The defect formation energy, density of states near the Fermi level and maximum shift of a host atom of point defects in crystals that contain oxygen

Here are 11 point defects in crystals that contain oxygen with their defect formation energy, density of states near the Fermi level and maximum shift of a host atom. Every value comes from a PBEsol calculation run in the unnamed code.

\begin{tabular}{lrrrrr}
\hline
crystal & crystal structure & defect & defect formation energy (eV) & DOS within 0.4 eV of the Fermi level (states/eV per atom) & max. shift of a host atom (Å) \\
\hline
CsO2 & I4/mmm & O interstitial, −2\% biaxial strain in the (001) plane, cell of 25 atoms & 1.5 & 1.16 & 0.54 \\
Sc6In2O & Fm-3m & Sc vacancy, cell of 35 atoms & 1.4 & 0.98 & 0.11 \\
RuO2 & Pa-3 & O vacancy, cell of 23 atoms & 4.0 & 0.59 & 0.07 \\
In2CuO4 & spinel & In vacancy, cell of 27 atoms & 6.1 & 0.57 & 0.23 \\
IrO2 & I4\_1/amd & N interstitial, cell of 31 atoms & 1.8 & 0.49 & 1.03 \\
SrW4O12 & Im-3m & O interstitial, cell of 35 atoms & 4.3 & 0.37 & 0.03 \\
Sr2AlMoO6 & Fm-3m & Sr vacancy, cell of 39 atoms & 4.1 & 0.32 & 0.06 \\
Sr2ZrRuO6 & I4/m & Sr vacancy, cell of 29 atoms & 5.9 & 0.27 & 0.25 \\
Ti2NbWO8 & Cm & W-on-Ti antisite (site 1 of 2), cell of 36 atoms & 4.1 & 0.27 & 0.15 \\
Ba2NaTa3O9 & P-3m1 & Ta interstitial, cell of 31 atoms & 6.4 & 0.23 & 1.00 \\
CaMn2Si4O12 & C2 & O vacancy (site 3 of 6), cell of 37 atoms & 4.9 & 0.10 & 0.21 \\
\hline
\end{tabular}

The O interstitial in CsO2 has the highest density of states near the Fermi level in the table, at 1.16 states/eV per atom, and the O vacancy in CaMn2Si4O12 the lowest, at 0.10 states/eV per atom. Look down the table and a trend appears: crystals whose density of states near the Fermi level is higher usually have a defect formation energy that is lower. The trend does not hold for the In vacancy in In2CuO4 and the W-on-Ti antisite in Ti2NbWO8. With 0.57 states/eV per atom against 0.27 states/eV per atom, the In vacancy in In2CuO4 is the one whose density of states near the Fermi level is higher, but its defect formation energy is higher (6.1 eV against 4.1 eV).